Computed shear modulus, volume per atom and elastic constant C12 across crystals that contain molybdenum

Calculated with PET-OMAD-S in UPET 0.3.1, the shear modulus, volume per atom and elastic constant C12 of 8 crystals that contain molybdenum are collected in the table below.

| crystal | structure | shear modulus (GPa) | volume per atom (Å³) | C12 (GPa) |
|---|---|---|---|---|
| In6MoO12 | R-3 | 64.8 | 12.3 | 114 |
| VMo4Si10 | I4/mmm | 155.7 | 13.1 | 119 |
| TiV4Mo | F-43m | 40.4 | 14.0 | 145 |
| WMoC | P3m1 | 112.5 | 12.3 | 186 |
| TaMoN | R3m | 101.1 | 12.4 | 205 |
| HfW2Mo3N6 | P-3m1 | 198.3 | 10.1 | 213 |
| AlMoN2 | P4/mmm | 99.9 | 9.3 | 250 |
| ZrTiMoN3 | I4mm | 90.8 | 10.4 | 272 |

Where volume per atom is larger, elastic constant C12 is usually lower. Against the tendency, TiV4Mo shows a larger volume per atom than In6MoO12 (14.0 Å³ vs. 12.3 Å³), while its elastic constant C12 is higher (145 GPa vs. 114 GPa).